**Calculated work function and density of states near the Fermi level of films with (11-20) faces**

The values in this table are calculated work function and density of states near the Fermi level for 6 films with (11-20) faces, obtained with MS2 as implemented in GPAW. Geometries were taken from a prior relaxation with PBE.

```
crystal         crystal structure    film  work function (eV)  DOS within 0.2 eV of the Fermi level (states/eV per atom)
VB2(11-20)                 P6/mmm   4.5 Å                 5.3                                                       0.46
ZnSiAsP(11-20)                R3m   9.7 Å                 4.9                                                       0.22
TiSiN2(11-20)                R-3m   8.3 Å                 4.3                                                       0.34
PdSe(11-20)             NiAs type   3.9 Å                 4.8                                                       0.88
ZrTaCN(11-20)                 R3m   9.6 Å                 3.3                                                       0.29
W6Mo(11-20)                   R-3  17.9 Å                 4.5                                                       0.60
```

Here the density of states near the Fermi level shows no consistent relation to the work function.